For 11 crystals of space group I-4, the formation energy, effective electron mass, minimum direct gap and lattice parameter a were determined by calculation. The method was LDA and the code was GPAW 26.7.0.

| crystal | formation energy (eV/atom) | electron mass (mₑ) | minimum direct gap (eV) | a (Å) |
|---|---|---|---|---|
| Mg2SiSnAs4 | -0.290 | 0.1 | 1.1 | 5.94 |
| ZnAlGaS4 | -0.976 | 0.3 | 2.8 | 5.19 |
| SrHfTiPbO6 | -3.167 | 0.8 | 2.6 | 5.57 |
| LiAl2AgSe4 | -0.830 | 0.2 | 2.0 | 5.80 |
| YInAg2S4 | -0.860 | 0.3 | 1.3 | 5.67 |
| Mg2SiSnN4 | -1.014 | 0.3 | 2.6 | 4.66 |
| BPO4 | -2.614 | 0.6 | 7.7 | 4.31 |
| LiAl2AgS4 | -1.118 | 0.3 | 2.9 | 5.52 |
| SnSiO4 | -2.282 | 0.6 | 3.7 | 5.18 |
| SiGeS4 | -0.578 | 0.6 | 2.4 | 5.38 |
| ZnGa2Te4 | -0.333 | 0.3 | 1.1 | 5.85 |

A larger minimum direct gap is, for the most part, accompanied by a lower formation energy. One exception is LiAl2AgS4 relative to SrHfTiPbO6. The minimum direct gap is 2.9 eV for LiAl2AgS4 and 2.6 eV for SrHfTiPbO6, but the formation energy of LiAl2AgS4, -1.118 eV/atom, is higher than the -3.167 eV/atom of SrHfTiPbO6. Likewise, SiGeS4 exceeds YInAg2S4 in minimum direct gap, with a larger value of 2.4 eV against 1.3 eV, whilst its formation energy of -0.578 eV/atom is higher than the -0.860 eV/atom obtained for YInAg2S4. Values of the formation energy range from -3.167 eV/atom for SrHfTiPbO6 to -0.290 eV/atom for Mg2SiSnAs4.